### Calculated distance to the site's neighbours and change in volume per atom of point defects in crystals that contain germanium

The following table presents calculated values of the distance to the site's neighbours and change in volume per atom for 9 point defects in crystals that contain germanium. The calculations were performed in GPAW 26.7.0 with PBE.

```
crystal,crystal structure,defect,mean distance to neighbours (Å),change in volume (%)
ZrHfGe2S2,P4mm,25% Si,2.6984,-1.23
Si3Ge3SnC,Cm,"Nb-doped, cell of 32 atoms",2.1578,-1.01
Ge2SnTe2Se,P3m1,"Ga-doped, cell of 24 atoms",2.9298,-0.58
Si5Ge3SnC3,Pm,10% Al,2.0320,0.14
Si2GeSn,Pmm2,"Ga-doped, −2.4% biaxial strain in the (001) plane, cell of 32 atoms",2.5139,0.47
KAgGeF6,F-43m,"In-doped, cell of 36 atoms",2.0956,0.49
Ge3N4,P31c,"O-doped, cell of 28 atoms",1.9499,1.94
SiGe,Pmma,"Bi-doped, cell of 32 atoms",2.6989,2.13
Si3GeC2,Cmc2_1,"As-doped, cell of 24 atoms",2.3388,7.14
```

Within this table, the distance to the site's neighbours and the change in volume per atom show no clear relation to each other. Among these crystals, the change in volume per atom is largest for As-doped Si3GeC2 (7.14 %) and smallest for ZrHfGe2S2 with 25% Si (-1.23 %). The mean change in volume per atom is -0.24 % for the 4 crystals that contain tin and 2.09 % for those that do not.